The following table holds calculated values of the surface energy, ionisation energy and minimum direct gap for 13 films with (010) faces that contain oxygen. The calculations were done with r2SCAN in the unnamed plane-wave code.

| crystal | crystal structure | film | surface energy (J/m²) | ionisation energy (eV) | minimum direct gap (eV) |
|---|---|---|---|---|---|
| HfO2(010) | Pnma | 8.2 Å | 1.52 | 7.390 | 4.53 |
| NbAlO4(010) | Pbcn | 5.6 Å | 0.85 | 7.755 | 4.43 |
| Li3Al2GaO6(010) | C2/m | 8.5 Å | 2.17 | 6.294 | 4.11 |
| ZrO2(010) | Pca2_1 | 15.3 Å | 1.93 | 7.324 | 3.96 |
| TiO2(010) | Pbca | 4.6 Å | 0.90 | 8.422 | 3.87 |
| Al2SiGeO7(010) | Cm | 7.8 Å | 1.82 | 7.674 | 3.70 |
| NaHO(010) | P2_1/m | 5.1 Å | 0.57 | 4.447 | 3.10 |
| Ta2O5(010) | Pmmn | 13.1 Å | 0.82 | 5.873 | 2.62 |
| Zn2SiO4(010) | Pbam | 4.7 Å | 1.21 | 5.248 | 2.17 |
| MgZnO2(010) | Pmc2_1 | 22.4 Å | 1.43 | 5.174 | 2.14 |
| HfSiO4(010) | Cmmm | 9.8 Å | 1.63 | 7.021 | 1.67 |
| LaInCu2O4(010) | C2/m | 9.1 Å | 0.71 | 3.996 | 1.61 |
| Cd2SiO4(010) | Pbam | 14.6 Å | 1.48 | 5.296 | 1.11 |

The ionisation energy and the minimum direct gap broadly rise together: the crystals with a higher ionisation energy mostly have a larger minimum direct gap. Against this tendency, HfSiO4(010) has a higher ionisation energy than NaHO(010) (7.021 eV against 4.447 eV) and still a smaller minimum direct gap (1.67 eV against 3.10 eV). Averaged over the 3 crystals that contain aluminium, the minimum direct gap comes to 4.08 eV. The other crystals give a mean of 2.68 eV. The minimum direct gap ranges from 1.11 eV for Cd2SiO4(010) to 4.53 eV for HfO2(010).